Calculations with PBEsol in Quantum ESPRESSO gave the formation energies listed here for 9 crystals of space group I4/mmm. The column of mean atomic mass is derived from the formula alone and involves no calculation.

| crystal | mean atomic mass (u) | formation energy (eV/atom) |
|---|---|---|
| ZnHg2N2 | 98.91 | 0.8453 |
| AgW4 | 168.65 | 0.4498 |
| Si2Sn | 58.29 | 0.2952 |
| Nb7W | 104.27 | −0.0157 |
| Ti2TaNbCo12 | 67.30 | −0.2377 |
| Ge5Se4O | 69.50 | −0.2452 |
| Hf2Nb3N5 | 70.57 | −1.5272 |
| Hf2Ti3N5 | 57.06 | −1.9253 |
| Sr2Zr2Ni3O8 | 44.12 | −1.9645 |

Across the table, the mean atomic mass tends to be higher in crystals whose formation energy is higher. Compare Si2Sn and Hf2Nb3N5: the formation energy is 0.2952 eV/atom for Si2Sn and −1.5272 eV/atom for Hf2Nb3N5, while the mean atomic mass is 58.29 u and 70.57 u. So the crystal with the higher formation energy here has the lower mean atomic mass. The formation energy is highest for ZnHg2N2 (0.8453 eV/atom) and lowest for Sr2Zr2Ni3O8 (−1.9645 eV/atom).